Listed here are 6 crystals of two elements and their static permittivity, minimum direct gap, electronic permittivity and mean nearest-neighbour distance, each value calculated by VASP with PBE.

\begin{tabular}{lrrrrr}
\hline
crystal & structure & static relative permittivity & minimum direct gap (eV) & electronic relative permittivity & mean nearest-neighbour distance (Å) \\
\hline
KCl & rock salt & 5.5 & 5.0 & 2.28 & 3.19 \\
B6As & R-3m & 8.1 & 2.6 & 7.69 & 1.79 \\
K2O & antifluorite & 9.3 & 2.1 & 3.18 & 2.81 \\
AlAs & zinc blende & 11.6 & 1.8 & 9.53 & 2.48 \\
AgBr & rock salt & 16.7 & 2.4 & 5.88 & 2.92 \\
TiO2 & C2/m & 34.5 & 2.9 & 6.10 & 1.86 \\
\hline
\end{tabular}

On the whole, mean nearest-neighbour distance runs against electronic permittivity: the higher the electronic permittivity, the smaller the mean nearest-neighbour distance, with exceptions. AlAs and B6As go against this: AlAs has the higher electronic permittivity (9.53 against 7.69) but the larger mean nearest-neighbour distance (2.48 Å against 1.79 Å). KCl has the largest mean nearest-neighbour distance at 3.19 Å. B6As has the smallest mean nearest-neighbour distance at 1.79 Å.